Listed here are 20 crystals of space group P-6m2 together with their elastic constant C44, longitudinal speed of sound and volume per atom. All values were obtained from PET-OMat-S calculations carried out in UPET.

```json
[
  {"crystal": "Ti2Ta2VN5", "C44 (GPa)": 159.56, "longitudinal speed of sound (km/s)": 7.66, "volume per atom (Å³)": 10.06},
  {"crystal": "WMoN2", "C44 (GPa)": 87.74, "longitudinal speed of sound (km/s)": 6.52, "volume per atom (Å³)": 10.13},
  {"crystal": "Al5GaN6", "C44 (GPa)": 170.92, "longitudinal speed of sound (km/s)": 9.21, "volume per atom (Å³)": 10.21},
  {"crystal": "W3MoN4", "C44 (GPa)": 89.03, "longitudinal speed of sound (km/s)": 6.14, "volume per atom (Å³)": 10.31},
  {"crystal": "Ta2WCN2", "C44 (GPa)": 167.52, "longitudinal speed of sound (km/s)": 6.30, "volume per atom (Å³)": 10.93},
  {"crystal": "Ta2Nb3N5", "C44 (GPa)": 196.69, "longitudinal speed of sound (km/s)": 7.62, "volume per atom (Å³)": 11.04},
  {"crystal": "HfTa2N3", "C44 (GPa)": 158.24, "longitudinal speed of sound (km/s)": 5.78, "volume per atom (Å³)": 11.30},
  {"crystal": "Ti6CrGeC4", "C44 (GPa)": 91.00, "longitudinal speed of sound (km/s)": 7.99, "volume per atom (Å³)": 12.23},
  {"crystal": "TiTa8AlC6", "C44 (GPa)": 93.81, "longitudinal speed of sound (km/s)": 5.47, "volume per atom (Å³)": 13.07},
  {"crystal": "NbCrAlC", "C44 (GPa)": 119.37, "longitudinal speed of sound (km/s)": 7.09, "volume per atom (Å³)": 13.13},
  {"crystal": "CoCu2Ag", "C44 (GPa)": 33.73, "longitudinal speed of sound (km/s)": 4.53, "volume per atom (Å³)": 13.25},
  {"crystal": "NiRh5", "C44 (GPa)": 54.15, "longitudinal speed of sound (km/s)": 5.41, "volume per atom (Å³)": 13.66},
  {"crystal": "Ti4PdSi", "C44 (GPa)": 39.63, "longitudinal speed of sound (km/s)": 5.70, "volume per atom (Å³)": 15.88},
  {"crystal": "Cd3Ge3B2C2", "C44 (GPa)": 11.85, "longitudinal speed of sound (km/s)": 4.23, "volume per atom (Å³)": 15.95},
  {"crystal": "Fe2TeSe", "C44 (GPa)": 13.14, "longitudinal speed of sound (km/s)": 3.35, "volume per atom (Å³)": 18.06},
  {"crystal": "GaAg6Sn", "C44 (GPa)": 10.03, "longitudinal speed of sound (km/s)": 3.06, "volume per atom (Å³)": 18.53},
  {"crystal": "Ti2PI", "C44 (GPa)": 69.32, "longitudinal speed of sound (km/s)": 5.46, "volume per atom (Å³)": 18.93},
  {"crystal": "MgCd3", "C44 (GPa)": 7.78, "longitudinal speed of sound (km/s)": 2.66, "volume per atom (Å³)": 22.27},
  {"crystal": "LiCe2ZnIn2", "C44 (GPa)": 33.70, "longitudinal speed of sound (km/s)": 3.57, "volume per atom (Å³)": 23.66},
  {"crystal": "Ca3SeS2", "C44 (GPa)": 28.66, "longitudinal speed of sound (km/s)": 5.67, "volume per atom (Å³)": 24.56}
]
```

Crystals with a higher elastic constant C44 generally have a higher longitudinal speed of sound as well. Compared with Ti6CrGeC4, Ta2WCN2 has a higher elastic constant C44 (167.52 GPa versus 91.00 GPa) but a lower longitudinal speed of sound (6.30 km/s versus 7.99 km/s), contrary to the general pattern.

HfTa2N3 likewise departs from the trend. Its elastic constant C44 (158.24 GPa) is higher than that of WMoN2 (87.74 GPa), while its longitudinal speed of sound, at 5.78 km/s, is lower than the 6.52 km/s of WMoN2. The highest elastic constant C44 belongs to Ta2Nb3N5 (196.69 GPa), the lowest to MgCd3 (7.78 GPa).